Table of ionisation energy, electron affinity and band gap for films that contain indium

The table lists 16 films that contain indium with their ionisation energy, electron affinity and band gap. All values were calculated with LDA in CP2K 2026.2. The atomic positions and cells had been relaxed with PBEsol before these runs.

```
crystal             crystal structure                     film  ionisation energy (eV)  electron affinity (eV)  band gap (eV)
AlGa2In2As5(11-20)                R3m                    4.1 Å                     5.3                   3.772           1.56
Sc2Al2InN5(100)                  C2/m                   17.6 Å                     4.2                   3.821           0.42
In2PN(11-20)                     P3m1                    3.8 Å                     5.6                   4.046           1.55
AlGa2InSb4(11-20)                P3m1                    8.8 Å                     5.0                   4.066           0.94
In2AsN(11-20)                     R3m                    3.9 Å                     5.4                   4.092           1.30
GaInSb2(11-20)                    R3m                    8.9 Å                     4.7                   4.116           0.61
Al3InN4(11-20)                   P3m1                    8.0 Å                     5.6                   4.212           1.43
InTe(101)                      I4/mcm                    8.1 Å                     4.5                   4.314           0.16
InCuSe2(110)                    I-42d                    8.2 Å                     5.2                   4.543           0.64
In2CS(11-20)                      R3m                    5.7 Å                     5.0                   4.608           0.36
GaIn3Te4(100)                   I-42m                    4.1 Å                     5.0                   4.643           0.39
AlIn2P2N(11-20)                  P3m1                    7.7 Å                     5.6                   4.674           0.88
AlInP2(11-20)                    P3m1                    6.0 Å                     5.8                   4.688           1.07
InAgS2(11-20)                    P3m1                    6.1 Å                     5.6                   4.867           0.75
Ga3InO6(100)                        –  12 Å, In at the surface                     7.2                   5.137           2.04
AlInO3(11-20)                     R3c                   10.3 Å                     7.0                   5.218           1.75
```

The band gap ranges from 0.16 eV for InTe(101) to 2.04 eV for Ga3InO6(100). As a rule, the band gap is larger where the ionisation energy is higher. The rule does not always hold. AlGa2In2As5(11-20) and AlInP2(11-20) are a counterexample. With 5.8 eV against 5.3 eV, AlInP2(11-20) has the higher ionisation energy. But its band gap is smaller: 1.07 eV, against 1.56 eV for AlGa2In2As5(11-20).